Calculated outward shift of the neighbours, gap between filled and empty levels and maximum shift of a host atom for point defects in crystals that contain sulfur

VASP 6.6.1 was used with PBE+D3(BJ) for all entries. The table holds outward shift of the neighbours, gap between filled and empty levels and maximum shift of a host atom. It covers 6 point defects in crystals that contain sulfur.

| crystal | crystal structure | defect | mean outward shift of neighbours (Å) | gap between filled and empty levels (eV) | max. shift of a host atom (Å) |
|---|---|---|---|---|---|
| MoSeS | P-6m2 | Mo vacancy (next to 6 Se), +0.8% biaxial strain in the (0001) plane, cell of 23 atoms | −0.08 | 0.00 | 0.085 |
| WSeS | P-6m2 | Se-on-W antisite (next to 6 Se), cell of 24 atoms | 0.13 | 0.00 | 0.203 |
| W3MoSe3S5 | P3m1 | S vacancy (site 3 of 5), cell of 35 atoms | 0.00 | 0.06 | 0.082 |
| W4SeS7 | P3m1 | S vacancy (site 1 of 7), cell of 47 atoms | −0.04 | 0.07 | 0.049 |
| Mo2SeS3 | Pmn2_1 | S vacancy (site 3 of 3), cell of 23 atoms | −0.03 | 0.14 | 0.056 |
| Al2SeS | R3m | Se-on-S antisite (site 2 of 2), cell of 32 atoms | 0.05 | 1.19 | 0.046 |

There is an inverse trend here. Where the maximum shift of a host atom is larger, the gap between filled and empty levels is mostly smaller. Not every pair fits. The S vacancy in Mo2SeS3 has the larger maximum shift of a host atom, 0.056 Å compared with 0.049 Å for the S vacancy in W4SeS7. Its gap between filled and empty levels, 0.14 eV, is larger than the 0.07 eV of the S vacancy in W4SeS7. The Se-on-W antisite in WSeS has the largest maximum shift of a host atom in the table, at 0.203 Å. The Se-on-S antisite in Al2SeS has the smallest, at 0.046 Å.